The table below lists the band gap, mean nearest-neighbour distance and electron affinity of 10 films that contain fluorine, all calculated with PBE in VASP.

```
crystal	crystal structure	film	band gap (eV)	mean nearest-neighbour distance (Å)	electron affinity (eV)
BaClF(100)	P4/nmm	8.9 Å	5.138	2.7617	1.3
LaOF(110)	half-Heusler	4.1 Å	3.984	2.2949	1.3
Na2BrF(110)	P4/mmm	8.4 Å	4.392	2.5280	2.1
La2Cl3F3(0001)	–	9 Å, F at the surface	4.208	2.6012	2.7
LaTaN2F2(110)	Cmc2_1	3.7 Å	2.610	2.0417	2.9
CaZnF4(001)	I4_1/a	11.2 Å	4.926	2.0090	3.4
Mg3Br4F2(100)	I4/mmm	11.8 Å	3.413	2.2732	3.8
NaInF4(11-20)	R-3m	7.8 Å	4.093	2.1394	4.0
CsSbF6(11-20)	R-3	8.2 Å	5.133	2.0690	4.4
LiAgF2(100)	Pmn2_1	6.3 Å	1.797	1.9154	4.5
```

The mean nearest-neighbour distance is largest for BaClF(100) (2.7617 Å) and smallest for LiAgF2(100) (1.9154 Å). The mean nearest-neighbour distance and the electron affinity largely run against each other here: a larger mean nearest-neighbour distance usually comes with a smaller electron affinity. Compare La2Cl3F3(0001) and LaOF(110). La2Cl3F3(0001) has the larger mean nearest-neighbour distance, 2.6012 Å against 2.2949 Å, yet the electron affinity of La2Cl3F3(0001), at 2.7 eV, is larger than the 1.3 eV of LaOF(110). Another case runs against the tendency as well. Although the mean nearest-neighbour distance of Mg3Br4F2(100) (2.2732 Å) is larger than that of LaTaN2F2(110) (2.0417 Å), the electron affinity of Mg3Br4F2(100) is larger than that of LaTaN2F2(110), with 3.8 eV against 2.9 eV. For LaOF(110) and Mg3Br4F2(100) the mean nearest-neighbour distance is nearly the same, 2.2949 Å and 2.2732 Å, whereas the electron affinity differs clearly: 1.3 eV for LaOF(110) and 3.8 eV for Mg3Br4F2(100).